# Table of mean nearest-neighbour distance and band gap for sheets that contain tin

I ran r2SCAN+D3(BJ) calculations in the unnamed code for 8 sheets that contain tin, and the table collects the resulting mean nearest-neighbour distance and band gap.

| crystal | form | mean nearest-neighbour distance (Å) | band gap (eV) |
|---|---|---|---|
| ZnSnSe2 | 2 layers | 2.546 | 0.640 |
| SnF4 | 2 layers | 1.942 | 4.713 |
| Sn2Te3Se | single layer | 2.840 | 0.000 |
| Sn3Se5S | single layer | 2.664 | 1.139 |
| NbSnS4 | single layer | 2.498 | 0.000 |
| Sn2AsPCl2 | single layer | 2.403 | 1.976 |
| Pt2SnSe3S3 | single layer | 2.500 | 0.725 |
| ZrSnTe4 | single layer | 2.915 | 0.000 |

Crystals with a larger mean nearest-neighbour distance tend to have a smaller band gap, though this is a tendency rather than a strict rule. Sn3Se5S goes against this. Its mean nearest-neighbour distance is larger than that of NbSnS4 (2.664 Å against 2.498 Å), yet its band gap is larger (1.139 eV against 0.000 eV). The largest mean nearest-neighbour distance in the table belongs to ZrSnTe4 (2.915 Å), and the smallest to SnF4 (1.942 Å).